Listed here are 11 crystals that contain tungsten together with their phonon-limited resistivity at 300 K, electron–phonon coupling constant, formation energy and electron mean free path at 300 K, each calculated with r2SCAN in the unnamed code.

```
crystal,resistivity from phonons at 300 K (μΩ cm),electron–phonon coupling λ,formation energy (eV/atom),electron mean free path at 300 K (nm)
Ti2NiW (P4/mmm),24.8,0.5,-0.1908,4.02
Ti3WC4 (I4/mmm),28.9,0.7,-0.8533,4.82
NbW2CN2 (Amm2),28.6,0.6,-0.4965,5.36
WP2 (C2/m),49.9,0.4,-0.3857,5.64
TiAlWC (P6_3mc),26.3,0.4,-0.5346,6.41
Nb2W2CN (P4mm),23.3,0.6,-0.6167,7.09
NbW2CN2 (Cm),19.9,0.5,-0.6258,7.35
W2SiC (P-6m2),19.9,0.3,0.0227,8.37
TiAlWC (P-3m1),20.7,0.3,-0.4473,9.36
Co2WMo (Cmmm),7.0,0.3,0.1760,12.25
TaWSi2Ge2 (Cmmm),13.5,0.2,-0.1548,14.28
```

The highest formation energy in the table belongs to Co2WMo, at 0.1760 eV/atom. The lowest belongs to Ti3WC4, at -0.8533 eV/atom. In most cases, a crystal with a higher formation energy has a smaller electron–phonon coupling constant.

Ti2NiW and TiAlWC (P6_3mc) run against this tendency. Ti2NiW has the higher formation energy of the two (-0.1908 eV/atom against -0.5346 eV/atom), yet its electron–phonon coupling constant is larger (0.5 against 0.4). The same departure is seen for NbW2CN2 (Amm2) relative to NbW2CN2 (Cm). Although NbW2CN2 (Amm2) has the higher formation energy (-0.4965 eV/atom against -0.6258 eV/atom for NbW2CN2 (Cm)), its electron–phonon coupling constant, 0.6, is larger than that of NbW2CN2 (Cm), which is 0.5. Averaged over the 7 crystals that contain carbon, the formation energy is -0.5074 eV/atom. For the others the average is -0.1388 eV/atom.